For 7 selenium vacancies we calculated the defect formation energy and outward shift of the neighbours with PET-OMAD-S in UPET 0.3.1. The values are set out in the following table.

```
crystal     crystal structure                                      defect  defect formation energy (eV)  mean outward shift of neighbours (Å)
CdSe                rock salt                Se vacancy, cell of 31 atoms                         0.792                                  0.10
AgSnSe2                  R-3m                Se vacancy, cell of 27 atoms                         1.543                                 -0.09
SnPbSe2                    Cm  Se vacancy (site 4 of 6), cell of 23 atoms                         2.023                                 -0.11
Pb2SeS                   R-3m                Se vacancy, cell of 27 atoms                         2.242                                 -0.14
SiPb2Se4               P2_1/c  Se vacancy (site 4 of 4), cell of 27 atoms                         1.948                                 -0.27
Cd3SeS2                  P3m1  Se vacancy (site 1 of 2), cell of 35 atoms                         2.571                                 -0.36
Zn3Cd3Se5S               P3m1  Se vacancy (site 4 of 5), cell of 35 atoms                         2.168                                 -0.57
```

Of the crystals listed, the Se vacancy in Cd3SeS2 has the highest defect formation energy (2.571 eV) and the Se vacancy in CdSe the lowest (0.792 eV). Broadly, outward shift of the neighbours and defect formation energy move in opposite directions: where the outward shift of the neighbours is larger, the defect formation energy is usually lower. This does not hold for every pair. The Se vacancy in SnPbSe2 has the larger outward shift of the neighbours (-0.11 Å against -0.27 Å for the Se vacancy in SiPb2Se4), yet its defect formation energy is higher: 2.023 eV against 1.948 eV. The defects are neutral, and their energies are for atoms exchanged with the pure elements.